Scope: 13 crystals of four elements. Quantities: minimum direct gap and effective hole mass. All were calculated with PBE+D3 in CP2K 2026.2.

| crystal | structure | minimum direct gap (eV) | hole mass (mₑ) |
|---|---|---|---|
| Al3InSb2As2 | Pmm2 | 0.392 | 0.12 |
| AlIn2AsP2 | P3m1 | 0.485 | 0.13 |
| AlIn2AsP2 | I-4m2 | 0.793 | 0.15 |
| Zn2Cd2Te3S | Cm | 0.442 | 0.15 |
| MgZn3HgTe5 | R3m | 0.536 | 0.20 |
| Zn4Te2SeS | Amm2 | 0.875 | 0.21 |
| AlGaBP3 | P3m1 | 1.038 | 0.27 |
| Al4Sb2AsP | Pm | 0.793 | 0.33 |
| Zn3Cd5SeS7 | R3m | 1.135 | 0.34 |
| Cs2AgSbBr6 | Fm-3m | 1.944 | 0.37 |
| CaLi4Se2I2 | P4/mmm | 2.472 | 0.60 |
| BiSbSe2Br2 | P2_1/m | 1.439 | 0.74 |
| KCuAgI3 | Pmm2 | 1.337 | 1.65 |

KCuAgI3 has the largest effective hole mass in the table, at 1.65 mₑ. Al3InSb2As2 has the smallest, at 0.12 mₑ. Sorting by effective hole mass roughly sorts by minimum direct gap too. A larger effective hole mass mostly means a larger minimum direct gap. Compare KCuAgI3 and Cs2AgSbBr6. Effective hole mass: 1.65 mₑ and 0.37 mₑ. Minimum direct gap: 1.337 eV and 1.944 eV. So KCuAgI3 has the larger effective hole mass but the smaller minimum direct gap.